### Maximum gap near the Fermi level, change in volume per atom and substitution energy for a set of lithium-doped crystals

The maximum gap near the Fermi level, change in volume per atom and substitution energy listed here for 10 lithium-doped crystals are calculated values (PBE, Quantum ESPRESSO).

```
crystal     crystal structure                      defect  max. gap near the Fermi level (eV)  change in volume (%)  substitution energy (eV)
Zn3CdO4                  P3m1  Li-doped, cell of 32 atoms                                0.60                -1.300                       0.3
Cu3AgO2                  R-3m  Li-doped, cell of 24 atoms                                0.75                -2.865                      -2.4
NaBiO3                    R-3  Li-doped, cell of 30 atoms                                1.02                -2.029                       0.0
ZnTe              zinc blende  Li-doped, cell of 32 atoms                                1.23                -0.125                      -0.1
Al2CdTe4                  I-4  Li-doped, cell of 35 atoms                                1.76                -1.039                       0.0
ZrTi2Pb3O9               P4mm  Li-doped, cell of 30 atoms                                1.97                -1.089                       0.1
CdSiO3                    R32  Li-doped, cell of 40 atoms                                2.01                -1.888                      -1.6
MgCdC2O6                  R-3  Li-doped, cell of 40 atoms                                3.49                 0.502                       3.3
Cs2NaInF6               Fm-3m  Li-doped, cell of 40 atoms                                5.27                -0.171                       0.1
CaMgF4                   Cmmm  Li-doped, cell of 24 atoms                                6.80                 2.426                       5.2
```

Crystals with a larger change in volume per atom tend to have a larger maximum gap near the Fermi level. An exception: Li-doped ZnTe has a larger change in volume per atom than Li-doped CdSiO3 (-0.125 % against -1.888 %), yet its maximum gap near the Fermi level is smaller (1.23 eV against 2.01 eV).

No crystal in the table exceeds Li-doped CaMgF4 in change in volume per atom (2.426 %), and none falls below Li-doped Cu3AgO2 (-2.865 %). Averaged over the 6 crystals that contain oxygen, the change in volume per atom is -1.445 %, against 0.273 % for the rest. The energies refer to neutral defects and to atoms taken from or returned to the pure elements.